**Calculated band gap, bulk modulus, Poisson's ratio and shear modulus of crystals that contain oxygen**

We computed the band gap, bulk modulus, Poisson's ratio and shear modulus of 10 crystals that contain oxygen at the PBEsol level in SIESTA, and the table gathers the values.

| crystal | structure | band gap (eV) | bulk modulus (GPa) | Poisson's ratio | shear modulus (GPa) |
|---|---|---|---|---|---|
| Li3NbO4 | I-42m | 5.21 | 64 | 0.30 | 30.0 |
| NaAlO2 | R-3m | 4.86 | 135 | 0.20 | 99.4 |
| HfO2 | I4_1/amd | 4.34 | 189 | 0.39 | 43.2 |
| ScInO3 | R32 | 2.69 | 171 | 0.33 | 67.4 |
| HfPbO3 | cubic perovskite | 2.37 | 186 | 0.28 | 96.9 |
| In2CO | P-6m2 | 0.00 | 121 | 0.34 | 42.3 |
| Ba2ZrTaO6 | P4/mmm | 0.00 | 177 | 0.26 | 100.2 |
| BaFeO3 | cubic perovskite | 0.00 | 160 | 0.24 | 102.8 |
| LiAgO | P4/mmm | 0.00 | 86 | 0.31 | 37.7 |
| ZnCoSeO | P3m1 | 0.00 | 86 | 0.42 | 15.0 |

At the top end of the Poisson's ratio values sits ZnCoSeO with 0.42. At the bottom end is NaAlO2 with 0.20. On the whole, the Poisson's ratio falls as the shear modulus rises. One departure concerns HfO2 and Li3NbO4. With 43.2 GPa, HfO2 has a higher shear modulus than Li3NbO4 with 30.0 GPa, but its Poisson's ratio is higher: 0.39 compared with 0.30.